### Crystals that contain bismuth: volume per atom, density of states near the Fermi level and density

The table lists the volume per atom, density of states near the Fermi level and density of 11 crystals that contain bismuth, calculated with PBEsol in VASP.

| crystal | structure | volume per atom (Å³) | DOS within 0.2 eV of the Fermi level (states/eV per atom) | density (g/cm³) |
|---|---|---|---|---|
| BiS3 | R3m | 24.48 | 0.53 | 5.175 |
| Na2YBiSb | P4/nmm | 28.60 | 0.17 | 5.408 |
| MgMnBi | half-Heusler | 22.79 | 0.86 | 7.001 |
| InBi | wurtzite | 37.92 | 0.06 | 7.089 |
| BiSbTe4 | P-6m2 | 31.06 | 0.71 | 7.496 |
| Bi2Se3 | R-3m | 26.48 | 0.25 | 8.214 |
| CaCoNiBi2 | I-4m2 | 21.87 | 0.89 | 8.743 |
| Bi2Se | I4_1/amd | 31.32 | 0.23 | 8.781 |
| In4Ag3Bi | Pm | 22.75 | 0.36 | 9.051 |
| Pd3Bi2S2 | R-3m | 20.22 | 0.45 | 9.401 |
| TmNiBi | half-Heusler | 21.77 | 3.26 | 11.101 |

InBi tops the table in volume per atom with 37.92 Å³. Pd3Bi2S2 sits at the bottom with 20.22 Å³. The density of states near the Fermi level and the volume per atom mostly move in opposite directions across the table. One exception is MgMnBi compared with Pd3Bi2S2. Its density of states near the Fermi level is higher (0.86 states/eV per atom against 0.45 states/eV per atom), while its volume per atom is larger (22.79 Å³ against 20.22 Å³).